Results for crystals that contain sodium: bulk modulus, shear modulus and volume per atom

Below are the bulk modulus, shear modulus and volume per atom of 11 crystals that contain sodium. They were calculated, not measured. The method was PET-OMAD-S, and the program was UPET.

```
crystal,structure,bulk modulus (GPa),shear modulus (GPa),volume per atom (Å³)
KNa5Sb2,P3m1,17.75,11,30.9
Na2Zn3Te4,P-43m,31.82,7,29.6
NaLiLa2Se4,P4/mmm,46.41,19,26.8
NaInS2,I-42d,27.34,8,26.3
Na4TlBrCl4,R-3m,22.69,13,24.6
NaAlS2,I-42d,34.07,14,22.3
NaCl,rock salt,25.22,15,22.1
Na8S3O,Pm-3m,31.17,17,20.6
NaAgS,Cmcm,26.29,15,20.6
NaSbO3,R-3,74.86,35,13.2
Na2MoSiO6,R-3,183.06,130,9.9
```

Where the volume per atom is larger, the shear modulus is mostly lower. NaLiLa2Se4 and NaAlS2 go against this tendency. NaLiLa2Se4 has the larger volume per atom, 26.8 Å³ against 22.3 Å³. Yet its shear modulus is higher, 19 GPa against 14 GPa.

The largest volume per atom in the table belongs to KNa5Sb2, with 30.9 Å³. The smallest belongs to Na2MoSiO6, with 9.9 Å³. Taken together, the 3 crystals that contain oxygen average 14.6 Å³ in volume per atom. The remaining crystals average 25.4 Å³.

These calculations do not show whether every crystal here can be made. Some of them exist only on paper.